## Table of Fermi velocity and lattice parameter b for crystals of space group P2/m that contain tungsten

The table lists the Fermi velocity and lattice parameter b of 9 crystals of space group P2/m that contain tungsten, calculated with PBE in CP2K 2026.2.

| crystal | mean Fermi velocity (×10⁵ m/s) | b (Å) |
|---|---|---|
| NbW3 | 7.6 | 4.536 |
| TaW2Mo | 7.5 | 4.533 |
| TaW3 | 7.5 | 4.525 |
| AgW3 | 3.7 | 4.503 |
| W3Mo | 7.4 | 4.498 |
| WMo3 | 7.1 | 4.494 |
| NbVW2 | 4.9 | 4.480 |
| TiW3 | 4.0 | 4.478 |
| AlW3 | 4.0 | 4.440 |

The lowest Fermi velocity in the table belonged to AgW3 (3.7 ×10⁵ m/s), the highest to NbW3 (7.6 ×10⁵ m/s). Crystals with a larger lattice parameter b mostly had a higher Fermi velocity as well. AgW3 and NbVW2 went against this. AgW3 had the larger lattice parameter b, 4.503 Å against 4.480 Å, but its Fermi velocity, 3.7 ×10⁵ m/s, was lower than the 4.9 ×10⁵ m/s of NbVW2. Averaged over the 3 crystals that contain molybdenum, the Fermi velocity was 7.3 ×10⁵ m/s, compared with 5.3 ×10⁵ m/s for the others.